Maximum atomic spin moment and density of states near the Fermi level of point defects in crystals that contain iron: calculated values

Calculations were carried out with SIESTA 5.4.2 at the WC level for 8 point defects in crystals that contain iron. The maximum atomic spin moment and density of states near the Fermi level obtained are listed below. All structures had been relaxed previously, using PBEsol.

| crystal | crystal structure | defect | max. spin moment of an atom (μB) | DOS within 0.4 eV of the Fermi level (states/eV per atom) |
|---|---|---|---|---|
| Mn2FeSe2S | P3m1 | Mn-on-S antisite, cell of 24 atoms | 4.1 | 0.7 |
| MgFe4GeO8 | F-43m | Fe vacancy, cell of 27 atoms | 3.9 | 0.5 |
| MnFe2Ni5Pt4 | P4mm | 10% Au | 3.4 | 0.9 |
| FeAu7 | I4/mmm | Cu-doped, cell of 32 atoms | 3.2 | 0.6 |
| KLaTaFeO6 | P4mm | 16.7% N | 2.8 | 0.3 |
| Fe4CoNiPt2 | Amm2 | 25% Ga | 2.5 | 1.0 |
| AlGaFe3 | R-3m | 25% Cd | 2.1 | 0.8 |
| FeNiB2 | Amm2 | 25% Co | 1.2 | 0.4 |

The highest density of states near the Fermi level in the table is found for Fe4CoNiPt2 with 25% Ga (1.0 states/eV per atom), and the lowest for KLaTaFeO6 with 16.7% N (0.3 states/eV per atom). From the values obtained, no clear connection between the maximum atomic spin moment and the density of states near the Fermi level is found.